# Electron affinity and minimum direct gap computed for a set of films with (110) faces

Below are the electron affinity and minimum direct gap of 12 films with (110) faces. They were calculated with GPAW 26.7.0, using PBE+D3(BJ). The geometries had been relaxed with a different method, PBEsol, prior to these calculations.

\begin{tabular}{lrrrr}
\hline
crystal & crystal structure & film & electron affinity (eV) & minimum direct gap (eV) \\
\hline
GaP(110) & zinc blende & 9.6 Å & 4.283 & 1.7 \\
InCuSe2(110) & I-42d & 8.2 Å & 4.313 & 0.7 \\
ZnS(110) & zinc blende & 3.8 Å & 2.964 & 3.1 \\
Mg2Si(110) & antifluorite & 8.9 Å & 3.273 & 0.5 \\
GaSb(110) & zinc blende & 17.3 Å & 4.010 & 0.6 \\
AlSb(110) & zinc blende & 13.1 Å & 4.003 & 1.3 \\
GeO2(110) & rutile & 12.5 Å & 6.398 & 1.4 \\
Ga2AsP(110) & I-42d & 17.7 Å & 4.029 & 1.3 \\
AlN(110) & rock salt & 5.7 Å & 3.791 & 0.8 \\
GaCuSe2(110) & I-42d & 7.9 Å & 3.946 & 1.2 \\
SiO2(110) & rutile & 11.9 Å & 3.914 & 4.0 \\
AlP(110) & zinc blende & 17.4 Å & 4.582 & 1.5 \\
\hline
\end{tabular}

The largest electron affinity was found for GeO2(110), at 6.398 eV. The smallest electron affinity belonged to ZnS(110), at 2.964 eV. Comparing minimum direct gap with electron affinity for these crystals gave no clear tendency in either direction.